## The basal-plane product of resistivity and mean free path, Poisson's ratio and Young's modulus of crystals that contain niobium

Using VASP with PBE, the basal-plane product of resistivity and mean free path, Poisson's ratio and Young's modulus were calculated for 12 crystals that contain niobium, and the results are gathered in the table.

```
crystal    structure  basal-plane product of resistivity and mean free path (×10⁻¹⁶ Ω m²)  Poisson's ratio  Young's modulus (GPa)
Nb2CN         P4/mmm                                                                5.926             0.26                 445.83
TaNbRu2       P4/mmm                                                                7.998             0.34                 224.43
TiNbRu2       P4/mmm                                                                9.218             0.33                 227.16
NbCr2MoN2       P4mm                                                                9.275             0.28                 381.48
TiNbB2        P4/mmm                                                                9.307             0.25                 309.53
TiNbC2        P4/mmm                                                                9.777             0.20                 499.71
TaNbN           P3m1                                                               10.630             0.29                 311.43
TaNbSi          P3m1                                                               12.021             0.39                 107.08
NbAlRu2       P4/mmm                                                               16.224             0.29                 279.07
TaNbC           P3m1                                                               26.829             0.28                 318.79
Nb2CO           P3m1                                                               29.327             0.39                 121.76
TaNbP2         P-6m2                                                               58.174             0.24                 299.30
```

The Young's modulus and the Poisson's ratio tend to run counter to each other, with a higher Young's modulus generally accompanied by a lower Poisson's ratio. Not every crystal follows this pattern. Compare NbCr2MoN2 and TaNbP2, whose Young's modulus values are 381.48 GPa and 299.30 GPa, respectively. Although the Young's modulus of NbCr2MoN2 is higher, its Poisson's ratio (0.28) is higher than that of TaNbP2 (0.24). Likewise, the Young's modulus of TaNbC (318.79 GPa) is higher than that of TiNbB2 (309.53 GPa), even though the Poisson's ratio of TaNbC is higher: 0.28 against 0.25.